Calculated values of outward shift of the neighbours, defect formation energy and maximum shift of a host atom for 11 point defects in crystals that contain magnesium follow. Method: SevenNet-0, program: SevenNet.

```
crystal	crystal structure	defect	mean outward shift of neighbours (Å)	defect formation energy (eV)	max. shift of a host atom (Å)
Mg3Sn	Cu3Au type	Mg-on-Sn antisite, cell of 32 atoms	-0.016	0.758	0.0
Mg4SiGe	P4/mmm	Ge-on-Si antisite, cell of 24 atoms	0.019	-0.508	0.0
Mg5ZnS6	Cmmm	Mg vacancy (site 2 of 3), cell of 23 atoms	0.052	4.638	0.1
MgTiCo6C2	P4/mmm	Ti-on-Mg antisite, cell of 40 atoms	-0.086	-0.895	0.1
MgGeO3	R32	Ge-on-Mg antisite, cell of 40 atoms	0.070	5.043	0.2
Mg2Zn2CdO5	R3m	Cd-on-Zn antisite (site 1 of 2), cell of 30 atoms	0.172	0.987	0.2
MgTe	wurtzite	Mg vacancy, cell of 35 atoms	-0.195	0.436	0.2
Mg2HfSiO6	R3	Mg-on-Si antisite, cell of 40 atoms	0.216	4.035	0.3
MgZn5O6	R3	Zn vacancy (site 3 of 3), cell of 23 atoms	0.292	5.492	0.3
Mg4Te3Se	P3m1	Mg vacancy (site 2 of 4), −1% biaxial strain in the (0001) plane, cell of 31 atoms	-0.270	2.142	0.3
Mg2Hf3O8	P6_3mc	Hf vacancy, cell of 25 atoms	0.349	13.572	0.9
```

The defect formation energy and the outward shift of the neighbours tend to increase together across the table. Counterexample: the Mg vacancy in Mg4Te3Se, defect formation energy 2.142 eV, outward shift of the neighbours −0.270 Å, against the Ge-on-Si antisite in Mg4SiGe, defect formation energy −0.508 eV, outward shift of the neighbours 0.019 Å. The defect formation energy is higher for the Mg vacancy in Mg4Te3Se, the outward shift of the neighbours smaller. Averaged over the 5 crystals that contain oxygen, the defect formation energy is 5.826 eV. The remaining entries average 1.095 eV. These are neutral defects, and their energies use the pure elements as the source and sink of atoms.